Listed here are 12 crystals of space group P3m1 with their band gaps. The values come from calculations with mBJ, run in VASP 6.6.1. Structural relaxation preceded these calculations and was done with PBEsol. The column of mean atomic masses is taken from the formulas and not from the calculations.

```
crystal     mean atomic mass (u)  band gap (eV)
Mg3Zn2CdO6                 34.34           3.20
ZnCd7S8                    69.30           2.76
ScAl2InN4                  33.72           2.51
Al4GaInN6                  31.38           2.27
CdPbS2                     95.93           2.11
ZnCdSeS                    72.21           2.10
HgPbSeS                   129.71           1.20
NaBiTeSe                  109.64           1.13
SiGe5                      65.21           0.99
SrGaGeH                    57.75           0.93
AlGaSbP                    62.36           0.16
ZnSnN2                     53.03           0.00
```

The mean atomic mass gives little guide to the band gap here. Averaged over the 4 crystals that contain cadmium, the band gap is 2.54 eV, against 1.15 eV for the rest.